**Films with (100) faces: surface energy and mean nearest-neighbour distance**

Listed below are surface energy and mean nearest-neighbour distance of 18 films with (100) faces. All values were calculated with SevenNet-0 using SevenNet.

```
crystal,crystal structure,film,surface energy (J/m²),mean nearest-neighbour distance (Å)
KAlF4(100),I-4m2,14.6 Å,0.2,1.8752
NaLaCd4P4(100),P2/m,14.0 Å,0.3,2.6655
AlInO3(100),C2/m,12.8 Å,0.4,1.8621
TiGeO4(100),Cmmm,13.0 Å,0.5,1.8663
CaTiBePb2(100),P4/nmm,9.0 Å,0.5,2.6718
Ca4Bi2O(100),I4/mmm,7.0 Å,0.6,2.6989
Nb2O5(100),C2/m,6.5 Å,0.6,1.8881
YCuAs2(100),P4/nmm,5.8 Å,0.9,2.6015
ZrNiSi2(100),Pmn2_1,3.8 Å,1.2,2.4634
Ni2SiGe(100),Pmn2_1,5.1 Å,1.3,2.2889
VMnAs(100),P4/nmm,7.1 Å,1.4,2.5282
Ti3TaAl6Ni2(100),P2/m,6.7 Å,1.4,2.5459
Co3NiCu2(100),C2/m,8.3 Å,1.6,2.4246
ZrNiRuSi2(100),I-4m2,3.8 Å,1.7,2.4011
FeNi3(100),I4/mmm,3.5 Å,2.0,2.4333
Nb3Co8(100),C2/m,12.0 Å,2.2,2.5199
TaMoN(100),P4/nmm,4.6 Å,2.4,2.0960
NbMo(100),Cmmm,8.0 Å,2.8,2.7126
```

No clear link between surface energy and mean nearest-neighbour distance appears here.